For 6 crystals of space group P3m1 that contain hydrogen we ran PBE+D3(BJ) calculations in VASP. The table shows the resulting band gap and volume per atom.

| crystal | band gap (eV) | volume per atom (Å³) |
|---|---|---|
| CdH2O2 | 1.2 | 10.6 |
| VAsH | 0.0 | 12.6 |
| ZnAu2SiH8 | 0.0 | 13.4 |
| ZnAg2SiH8 | 0.0 | 13.4 |
| K2ZnSiH8 | 2.3 | 17.2 |
| BaAlGeH | 0.7 | 20.9 |

Sorting by volume per atom does not bring any clear order into band gap for this set. Keep in mind that not every crystal listed here has necessarily been made. Some are known only from calculations, and these calculations cannot show whether they can be made.